Listed here are 7 crystals of space group Cm with their density of states near the Fermi level, volume per atom and density. The values come from calculations with PBE, run in CP2K 2026.2.

```
crystal     DOS within 0.2 eV of the Fermi level (states/eV per atom)  volume per atom (Å³)  density (g/cm³)
MgGe2SnSb4                                                        0.4                  27.8              5.8
HfSi4Ge5                                                          0.1                  23.6              4.6
AlIn2As2N                                                         0.0                  22.4              5.2
Ti4SiGe3                                                          0.8                  17.5              5.2
Al4Ru3                                                            0.6                  15.0              6.5
Co4SiGe3                                                          0.5                  13.2              7.6
VW2CN2                                                            0.4                   9.8             12.9
```

Of the crystals listed, VW2CN2 has the highest density, 12.9 g/cm³, and HfSi4Ge5 the lowest, 4.6 g/cm³. Crystals with a larger volume per atom tend to have a lower density. MgGe2SnSb4 runs against this tendency: its volume per atom of 27.8 Å³ is larger than that of AlIn2As2N (22.4 Å³), yet its density, 5.8 g/cm³, is higher than the 5.2 g/cm³ of AlIn2As2N. With heavier atoms on average (96.91 u compared with 70.08 u for AlIn2As2N), MgGe2SnSb4 is denser even though its volume per atom is larger. Density is the mean atomic mass divided by the volume per atom, and here the mass wins. A mean density of 5.8 g/cm³ holds for the 4 crystals that contain germanium. For the remaining crystals it is 8.2 g/cm³. Volumes from PBE are usually slightly larger than measured ones, which makes the densities slightly too low. Not all of these crystals need exist outside of calculations, since calculations of this kind do not show whether they can be made.